**Computed net spin moments per atom for crystals of four elements**

The net spin moments per atom of 10 crystals of four elements were computed with PBEsol in the unnamed plane-wave code. The table collects the results. The column for mean atomic mass is derived from the formula alone.

```
crystal      structure  mean atomic mass (u)  net moment per atom (μB)
Pd2IrRuGe2      P4/nmm                   109                      0.10
Mn2PtRuAs2      Pmn2_1                    93                      1.06
LaTbFe3Co          R3m                    87                      2.02
CoNiCu4Ag2      P4/mmm                    73                      0.19
Fe2CoNi4Pd        Pmmm                    64                      1.29
TiMo3CN3          P3m1                    49                      0.07
Ru2Ge3SnO9      P4/mmm                    46                      0.24
BaSrFe6O8         Immm                    43                      1.01
Mn3Co2NiSi6       Cmmm                    42                      0.30
CaFe2Si4O12         C2                    24                      0.53
```

The mean atomic mass shows no clear trend with the net spin moment per atom. For the 4 crystals that contain iron, the mean net spin moment per atom is 1.21 μB, against 0.33 μB for the rest. LaTbFe3Co has the largest net spin moment per atom, at 2.02 μB, and TiMo3CN3 the smallest, at 0.07 μB.